Formation energy and volume per atom of crystals that contain platinum

In this example, 15 crystals that contain platinum are compared. Their formation energy and volume per atom were calculated with PET-OMat-S, using UPET. It should be kept in mind that the mean atomic mass follows from the formula and is not a result of the calculations.

| crystal | structure | formation energy (eV/atom) | volume per atom (Å³) | mean atomic mass (u) |
|---|---|---|---|---|
| MnFeNi9Pt | P3m1 | -0.089 | 11.5 | 70 |
| Mn4Fe5Pt | P4/mmm | 0.054 | 11.7 | 69 |
| FeNi9Pt2 | P4/mmm | -0.075 | 11.7 | 81 |
| Fe5Co2Ni2Pt | P4mm | -0.047 | 11.9 | 71 |
| Fe3Co5Pt8 | Amm2 | -0.147 | 13.2 | 126 |
| Al2CoPt | P2_1 | -0.729 | 13.6 | 77 |
| FePt2Re | Pmmm | -0.102 | 14.5 | 158 |
| AlAgPtRh | Pmmm | -0.403 | 15.2 | 108 |
| Pd5Pt | Pmmm | -0.019 | 15.3 | 121 |
| TiPtGe2 | Pmc2_1 | -0.459 | 17.1 | 97 |
| NdPt2Si2 | I4/mmm | -1.031 | 17.9 | 118 |
| CaPt5 | P6/mmm | -0.541 | 18.6 | 169 |
| Hf2PdPtSiGe | Pmm2 | -0.855 | 19.1 | 127 |
| AgPtSn2 | P-3m1 | -0.284 | 22.7 | 135 |
| KEuPt2As2 | P-3m1 | -0.766 | 25.0 | 122 |

The largest volume per atom in the table is found for KEuPt2As2 (25.0 Å³), and the smallest volume per atom for MnFeNi9Pt (11.5 Å³). As a rule, crystals with a higher mean atomic mass are seen to have a larger volume per atom as well, although there are exceptions. An exception to this tendency is formed by Fe3Co5Pt8 and TiPtGe2. The mean atomic mass of Fe3Co5Pt8 is higher (126 u against 97 u), yet its volume per atom (13.2 Å³) is smaller than that of TiPtGe2 (17.1 Å³).